For 15 crystals of three elements, minimum optical phonon frequency, mean nearest-neighbour distance and formation energy were calculated with PBEsol in the unnamed plane-wave code. The table sums up what came out.

```
crystal,min. optical phonon at Γ (cm⁻¹),mean nearest-neighbour distance (Å),formation energy (eV/atom)
ZrSiO4 (C2/m),-95.8,1.75,-3.04
GeSnSe4 (P-42_1m),-74.9,2.56,-0.04
Hg3TeS2 (P3m1),16.2,2.58,-0.15
AlGa7Bi8 (P-4m2),22.6,2.74,0.06
VPbO2 (R-3m),33.1,2.14,-1.61
TiTa2Ru3 (P-3m1),71.0,2.67,-0.44
ZrCdN2 (P3m1),72.2,2.18,-0.82
Hf2CO (R3m),75.1,2.10,-1.38
CsRbO2 (Imm2),77.9,2.17,-1.08
Zr3HfN4 (P-6m2),107.2,2.27,-1.88
VPbO3 (P4mm),126.2,1.93,-1.91
W2Si3Ge (P4mm),131.8,2.60,-0.33
Nb2As3P (Cm),132.2,2.57,-0.63
YNbO4 (P2/c),142.7,1.97,-3.25
ZrWN2 (P-3m1),161.4,2.21,-0.95
```

Of all the crystals listed, AlGa7Bi8 has the highest formation energy (0.06 eV/atom) and YNbO4 the lowest (-3.25 eV/atom). In most cases a larger mean nearest-neighbour distance goes along with a higher formation energy. Compare TiTa2Ru3 with GeSnSe4: TiTa2Ru3 has the larger mean nearest-neighbour distance, 2.67 Å against 2.56 Å, and still its formation energy is lower, -0.44 eV/atom against -0.04 eV/atom. Please keep in mind that the phonon frequencies below use a minus sign for imaginary values. Even one imaginary frequency shows that the structure is unstable in this form.